Lattice parameter a and band gap of crystals of space group R3c

Calculations with HSE06 in VASP give the lattice parameter a and band gap for the 8 crystals of space group R3c in the table below. The mean atomic mass is fixed by the composition, so it is given here without any calculation.

| crystal | a (Å) | mean atomic mass (u) | band gap (eV) |
|---|---|---|---|
| AlInO3 | 5.13 | 37.96 | 4.191 |
| ZnSnO3 | 5.27 | 46.42 | 3.151 |
| ScGaO3 | 5.17 | 32.54 | 5.663 |
| LiTaO3 | 5.14 | 47.18 | 5.320 |
| ZnSiO3 | 4.85 | 28.29 | 5.840 |
| AlGaO3 | 4.87 | 28.94 | 5.888 |
| LiTaS3 | 6.26 | 56.81 | 1.655 |
| LiTaSe3 | 6.57 | 84.96 | 1.379 |

Of all the crystals in the table, LiTaSe3 has the largest lattice parameter a, 6.57 Å, and ZnSiO3 the smallest, 4.85 Å. The lattice parameter a and the band gap tend to move in opposite directions: crystals with a larger lattice parameter a usually have a smaller band gap. ScGaO3 and AlInO3 go against the tendency. Although the lattice parameter a of ScGaO3 is larger (5.17 Å versus 5.13 Å), its band gap is larger than that of AlInO3 (5.663 eV versus 4.191 eV).